Calculated values of density and band gap for crystals that contain iodine

The following table reports calculated density and band gap for 7 crystals that contain iodine, obtained with HSE06+D3(BJ) in the unnamed plane-wave code. The mean atomic mass listed in the table is not a calculated quantity but follows directly from the chemical formula.

```
crystal              mean atomic mass (u)  density (g/cm³)  band gap (eV)
SnH9C3I (P2_1/m)                    20.77             2.59            5.0
H9C14I (Pnma)                       12.67             1.90            3.4
HgH4C3I2N (P-1)                     46.22             4.46            3.2
CuH12C4I2N20 (P4nc)                 16.86             2.30            2.8
HC5SIO (P2_1/c)                     26.22             2.71            1.8
TeH2C6S2I2 (P-1)                    39.97             3.47            1.3
H2SeC6S2I2 (P-1)                    36.23             3.54            0.2
```

Of all entries, the density is highest for HgH4C3I2N, at 4.46 g/cm³, and lowest for H9C14I, at 1.90 g/cm³. A higher mean atomic mass is, for most of the crystals, accompanied by a higher density. This trend is not without exceptions. TeH2C6S2I2 has a higher mean atomic mass than H2SeC6S2I2 (39.97 u against 36.23 u), yet its density is lower (3.47 g/cm³ against 3.54 g/cm³).